**Table of work function and net spin moment per atom for films that contain arsenic**

The table below lists the work function and net spin moment per atom of 11 films that contain arsenic, which I calculated with PBEsol in GPAW. The geometries come from an earlier relaxation with PBE.

```
crystal              crystal structure                     film  work function (eV)  net moment per atom (μB)
BaCr2As2(101)                   I4/mmm                   11.8 Å                 4.0                       1.1
LiFeAs(100)                          –   8 Å, Li at the surface                 4.2                       0.5
KFe2As2(101)                    I4/mmm                    3.6 Å                 4.3                       0.9
Ga2FeCo3As2(001)                     –   9 Å, Fe at the surface                 4.4                       0.3
LiCdFe2As2(100)                      –   8 Å, Cd at the surface                 4.5                       0.6
Nb3Mn3Bi2As4(10-10)                  –   9 Å, Bi at the surface                 4.5                       0.9
Nb3Mn3Sn2As4(10-10)                  –   9 Å, Sn at the surface                 4.6                       0.8
Mn3Bi2As(10-10)                      –  11 Å, As at the surface                 4.6                       1.8
YFeAsS(100)                     P4/nmm                    8.9 Å                 4.6                       0.5
Nb3Mn3As4P2(10-10)                   –    9 Å, P at the surface                 4.8                       0.8
NbMnAs2(10-10)                       –   9 Å, As at the surface                 4.8                       0.8
```

Knowing the net spin moment per atom of a crystal in this set tells me little about its work function. I find the largest net spin moment per atom for Mn3Bi2As(10-10), 1.8 μB, and the smallest net spin moment per atom for Ga2FeCo3As2(001), 0.3 μB. I split the table into the 5 crystals that contain iron and the remainder. The mean net spin moment per atom is 0.6 μB in the first group and 1.0 μB in the second.